Table of mean nearest-neighbour distance, minimum direct gap and density for 9 crystals that contain titanium. The calculations were done in the unnamed code with HSE06. The column for mean atomic mass is just taken from the formula, no calculation involved.

```
crystal              mean nearest-neighbour distance (Å)  mean atomic mass (u)  minimum direct gap (eV)  density (g/cm³)
Ti4PdPt3Ge4 (P-43m)                                 2.56                  97.8                     1.37            9.382
Ba3Ti2SnO9 (P-3m1)                                  2.15                  51.4                     4.19            6.544
BaTiO3 (Amm2)                                       2.05                  46.6                     4.38            5.982
TiSnO4 (P2_12_12_1)                                 1.94                  38.4                     4.42            5.486
BaTiO3 (R-3)                                        2.04                  46.6                     5.29            5.401
TiZnO3 (R-3)                                        1.90                  32.2                     4.89            5.192
ScTiO3 (Pmn2_1)                                     2.05                  28.2                     1.01            4.812
SrTiO3 (R-3)                                        1.99                  36.7                     5.45            4.630
MgTiF6 (R-3)                                        1.88                  23.3                     6.94            2.715
```

On the whole, crystals with a larger mean nearest-neighbour distance have a smaller minimum direct gap, though not every pair follows this. Compare BaTiO3 (R-3) with TiSnO4: mean nearest-neighbour distance is 2.04 Å and 1.94 Å, minimum direct gap is 5.29 eV and 4.42 eV. So BaTiO3 (R-3) has the larger mean nearest-neighbour distance but the larger minimum direct gap.

With mean nearest-neighbour distance values of 2.04 Å and 2.05 Å, BaTiO3 (R-3) and ScTiO3 are almost level, yet their minimum direct gaps differ clearly (5.29 eV against 1.01 eV). The minimum direct gap runs from 1.01 eV for ScTiO3 up to 6.94 eV for MgTiF6.